Films with (11-20) faces: ionisation energy, surface energy and mean nearest-neighbour distance

The table lists the ionisation energy, surface energy and mean nearest-neighbour distance of 8 films with (11-20) faces, calculated with PBEsol in VASP.

```
crystal             crystal structure    film  ionisation energy (eV)  surface energy (J/m²)  mean nearest-neighbour distance (Å)
CdHgTeSe(11-20)                   R3m   8.9 Å                     5.3                    0.2                                2.645
Al3Ga2SbAs4(11-20)                R3m   6.1 Å                     5.1                    0.7                                2.470
Al3Sb2As(11-20)                  P3m1  10.6 Å                     5.0                    0.6                                2.551
MgHgO2(11-20)                    P3m1   5.1 Å                     5.8                    0.7                                1.954
Li2TaNbO6(11-20)                  R-3  10.3 Å                     7.0                    1.1                                1.891
AlGa2In2P5(11-20)                 R3m   4.0 Å                     5.6                    0.6                                2.333
Pb2TeSe(11-20)                   R-3m   4.4 Å                     4.8                    0.3                                2.871
Mg3Te2S(11-20)                  P-3m1  10.0 Å                     4.7                    0.6                                2.683
```

Crystals with larger mean nearest-neighbour distances mostly have lower ionisation energies. The trend does not always hold. CdHgTeSe(11-20) has a larger mean nearest-neighbour distance than Al3Ga2SbAs4(11-20) (2.645 Å against 2.470 Å), yet its ionisation energy is higher: 5.3 eV compared with 5.1 eV. Li2TaNbO6(11-20) has the highest ionisation energy in the table (7.0 eV), and Mg3Te2S(11-20) has the lowest ionisation energy (4.7 eV). A mean ionisation energy of 4.9 eV holds for the 3 crystals that contain tellurium. The rest average 5.7 eV.